For 8 crystals of space group F-43m that contain iridium, the mean nearest-neighbour distance, band gap and density were calculated with HSE06 using the unnamed plane-wave code, and the values are given below. It should be kept in mind that the mean atomic mass is given by the formula alone.

| crystal | mean nearest-neighbour distance (Å) | band gap (eV) | mean atomic mass (u) | density (g/cm³) |
|---|---|---|---|---|
| TiCu4Ir | 2.51 | 0.0 | 82 | 10.852 |
| LiCoIrSi | 2.42 | 0.0 | 72 | 10.852 |
| Fe2IrSn | 2.68 | 0.0 | 106 | 11.873 |
| MnCoIrGe | 2.58 | 0.0 | 95 | 11.866 |
| HfMnIrGe | 2.67 | 1.1 | 125 | 14.139 |
| TiMnIrGe | 2.58 | 1.2 | 92 | 11.542 |
| ZrMnIrGe | 2.68 | 1.5 | 103 | 11.535 |
| ZrMnIrSi | 2.65 | 1.7 | 92 | 10.671 |

When one element is replaced by heavier members of its group, the mean nearest-neighbour distance varies without a consistent direction: TiMnIrGe 2.58 Å, ZrMnIrGe 2.68 Å, HfMnIrGe 2.67 Å. Crystals with a higher mean atomic mass tend to have a larger mean nearest-neighbour distance as well. Against the trend, a higher mean atomic mass is found for MnCoIrGe than for ZrMnIrSi (95 u and 92 u), whereas the mean nearest-neighbour distance of MnCoIrGe is smaller: 2.58 Å, compared with 2.65 Å.